### Table: work function and mean nearest-neighbour distance of films that contain tin

This table holds the calculated work function and mean nearest-neighbour distance of 7 films that contain tin. The calculations were done in CP2K 2026.2 at the rev-vdW-DF2 level.

```json
[
  {"crystal": "KSnAs(10-10)", "crystal structure": "P6_3mc", "film": "10.7 Å", "work function (eV)": 3.2, "mean nearest-neighbour distance (Å)": 2.9213},
  {"crystal": "Au3Sn8Bi4(001)", "crystal structure": "–", "film": "10 Å, Bi at the surface", "work function (eV)": 4.0, "mean nearest-neighbour distance (Å)": 2.8604},
  {"crystal": "Ga4Au3Sn8(001)", "crystal structure": "–", "film": "10 Å, Ga at the surface", "work function (eV)": 4.2, "mean nearest-neighbour distance (Å)": 2.7112},
  {"crystal": "AuSn4(001)", "crystal structure": "–", "film": "10 Å, Sn at the surface", "work function (eV)": 4.3, "mean nearest-neighbour distance (Å)": 2.8309},
  {"crystal": "Au3Sn8Sb4(001)", "crystal structure": "–", "film": "10 Å, Sb at the surface", "work function (eV)": 4.4, "mean nearest-neighbour distance (Å)": 2.8543},
  {"crystal": "InSn2P3(100)", "crystal structure": "–", "film": "12 Å, In at the surface", "work function (eV)": 4.8, "mean nearest-neighbour distance (Å)": 2.6444},
  {"crystal": "AlSn2P3(100)", "crystal structure": "–", "film": "12 Å, Al at the surface", "work function (eV)": 5.0, "mean nearest-neighbour distance (Å)": 2.4928}
]
```

Crystals with a larger work function mostly have a smaller mean nearest-neighbour distance. This does not hold for Au3Sn8Sb4(001) and Ga4Au3Sn8(001). The work function of Au3Sn8Sb4(001) is larger (4.4 eV against 4.2 eV), but its mean nearest-neighbour distance of 2.8543 Å is larger than the 2.7112 Å of Ga4Au3Sn8(001). Of all crystals here, AlSn2P3(100) comes out with the smallest mean nearest-neighbour distance, 2.4928 Å. At the other end is KSnAs(10-10), with 2.9213 Å.